Here we look at 8 crystals that contain arsenic. Their band gaps, as listed below, are results of calculations with PBEsol0, performed in VASP. It should be mentioned that the crystal structures were taken from an earlier relaxation with r2SCAN. We should point out that the mean atomic mass is simply obtained from the formula and was not calculated.

| crystal | band gap (eV) | mean atomic mass (u) |
|---|---|---|
| Al3AsP2 (Imm2) | 2.743 | 36.3 |
| Sc3Al3Ga2As8 (Cmm2) | 2.004 | 59.7 |
| AlIn2As2P (Cm) | 1.954 | 72.9 |
| Cu3AsS4 (Pmn2_1) | 1.706 | 49.2 |
| GaB2Sb2As (Imm2) | 1.689 | 68.3 |
| AlGaIn2As4 (Cm) | 1.507 | 78.3 |
| MgGeSbAs (I2_12_12_1) | 1.456 | 73.4 |
| GaIn4Sb2As3 (Cm) | 0.664 | 99.7 |

In most cases, a crystal whose mean atomic mass is higher has a band gap that is smaller. The tendency does not hold for every pair. Compare Sc3Al3Ga2As8 and Cu3AsS4: Sc3Al3Ga2As8 has the higher mean atomic mass (59.7 u against 49.2 u), while its band gap is larger (2.004 eV against 1.706 eV). Among these crystals, the band gap is largest for Al3AsP2 and smallest for GaIn4Sb2As3, with values of 2.743 eV and 0.664 eV respectively. Not every crystal in this list is known to be makeable. Calculations of this kind cannot decide that, and some of these crystals exist only on paper.